Calculated maximum atomic spin moment and band gap on the k-point mesh for crystals of space group Imma

Calculations with PBE+U in VASP 6.6.1 were carried out for 10 crystals of space group Imma. The table lists the resulting maximum atomic spin moment and band gap on the k-point mesh. A gap below 0.1 eV counts as zero.

| crystal | max. spin moment of an atom (μB) | gap on the k-point mesh (eV) |
|---|---|---|
| VTl2CoF7 | 2.8 | 2.29 |
| InNiHgO4 | 1.5 | 0.00 |
| VMnAlO4 | 4.6 | 1.93 |
| EuNi3C | 6.7 | 0.00 |
| CsNi2F5 | 1.8 | 1.99 |
| LiVCoO4 | 2.7 | 2.14 |
| MnAgRhO4 | 4.0 | 0.00 |
| MnZnAg2F7 | 3.9 | 0.35 |
| RbMnInF6 | 4.7 | 2.29 |
| CsScMnF6 | 4.7 | 3.96 |

Across these crystals, the band gap on the k-point mesh gave no useful indication of the maximum atomic spin moment.